### Computed volume per atom and density for crystals of space group P222_1

The table below lists the volume per atom and density of 8 crystals of space group P222_1, calculated with r2SCAN in VASP. The mean atomic mass requires no calculation, since it is determined by the formula alone.

| crystal | volume per atom (Å³) | mean atomic mass (u) | density (g/cm³) |
|---|---|---|---|
| Mg4HfTiS8 | 20.78 | 41 | 3.310 |
| ScInCu2S4 | 21.06 | 52 | 4.092 |
| CaMgPb2P4 | 28.70 | 75 | 4.359 |
| Mg4HfTiSe8 | 24.11 | 68 | 4.700 |
| Mg4HfTiO8 | 11.14 | 32 | 4.809 |
| MgCdGe2As4 | 24.96 | 73 | 4.837 |
| InTlCu2Se4 | 25.15 | 95 | 6.292 |
| CdHgTeSe | 32.26 | 130 | 6.686 |

With 32.26 Å³, the volume per atom of CdHgTeSe is the largest in the table. That of Mg4HfTiO8, 11.14 Å³, is the smallest. For most pairs of crystals, the one with the higher mean atomic mass also has the larger volume per atom. The comparison of InTlCu2Se4 with CaMgPb2P4 departs from the trend: the mean atomic mass is 95 u for InTlCu2Se4 and 75 u for CaMgPb2P4, but the volume per atom is 25.15 Å³ and 28.70 Å³, so InTlCu2Se4 has the smaller value.